Crystals with the fluorite structure: elastic constant C44, elastic constant C12 and volume per atom

The values in this table are elastic constant C44, elastic constant C12 and volume per atom for 17 crystals with the fluorite structure, calculated in SevenNet at the SevenNet-0 level.

```json
[
  {"crystal": "BaF2", "C44 (GPa)": 26, "C12 (GPa)": 44.85, "volume per atom (Å³)": 20.58},
  {"crystal": "SrCl2", "C44 (GPa)": 11, "C12 (GPa)": 20.41, "volume per atom (Å³)": 29.21},
  {"crystal": "CaCl2", "C44 (GPa)": 3, "C12 (GPa)": 12.79, "volume per atom (Å³)": 25.67},
  {"crystal": "TiO2", "C44 (GPa)": 49, "C12 (GPa)": 112.85, "volume per atom (Å³)": 9.35},
  {"crystal": "CoGe2", "C44 (GPa)": 22, "C12 (GPa)": 113.16, "volume per atom (Å³)": 15.22},
  {"crystal": "CoNi2", "C44 (GPa)": 14, "C12 (GPa)": 144.25, "volume per atom (Å³)": 13.00},
  {"crystal": "IrSi2", "C44 (GPa)": 11, "C12 (GPa)": 181.16, "volume per atom (Å³)": 15.64},
  {"crystal": "ZrO2", "C44 (GPa)": 62, "C12 (GPa)": 115.94, "volume per atom (Å³)": 11.38},
  {"crystal": "SnO2", "C44 (GPa)": 21, "C12 (GPa)": 72.61, "volume per atom (Å³)": 11.36},
  {"crystal": "CaF2", "C44 (GPa)": 27, "C12 (GPa)": 39.86, "volume per atom (Å³)": 14.01},
  {"crystal": "NiSi2", "C44 (GPa)": 31, "C12 (GPa)": 139.50, "volume per atom (Å³)": 13.40},
  {"crystal": "AuBi2", "C44 (GPa)": 8, "C12 (GPa)": 57.87, "volume per atom (Å³)": 29.47},
  {"crystal": "CoSi2", "C44 (GPa)": 20, "C12 (GPa)": 148.22, "volume per atom (Å³)": 12.85},
  {"crystal": "CdF2", "C44 (GPa)": 10, "C12 (GPa)": 58.94, "volume per atom (Å³)": 13.74},
  {"crystal": "CoRh2", "C44 (GPa)": 15, "C12 (GPa)": 124.67, "volume per atom (Å³)": 14.88},
  {"crystal": "NiGe2", "C44 (GPa)": 16, "C12 (GPa)": 87.19, "volume per atom (Å³)": 15.83},
  {"crystal": "HfO2", "C44 (GPa)": 72, "C12 (GPa)": 117.19, "volume per atom (Å³)": 10.89}
]
```

The volume per atom and the elastic constant C44 broadly run in opposite directions here. A larger volume per atom usually means a lower elastic constant C44, though not in every case. The trend does not hold everywhere. BaF2 has a larger volume per atom than CoNi2 (20.58 Å³ vs. 13.00 Å³), and still its elastic constant C44 (26 GPa) is higher than that of CoNi2 (14 GPa). Likewise, NiGe2 has a larger volume per atom than CdF2 (15.83 Å³ and 13.74 Å³), while the elastic constant C44 of NiGe2, 16 GPa, is higher than the 10 GPa found for CdF2. If you take only the 4 crystals that contain oxygen, their mean volume per atom is 10.75 Å³. For the others it is 17.96 Å³.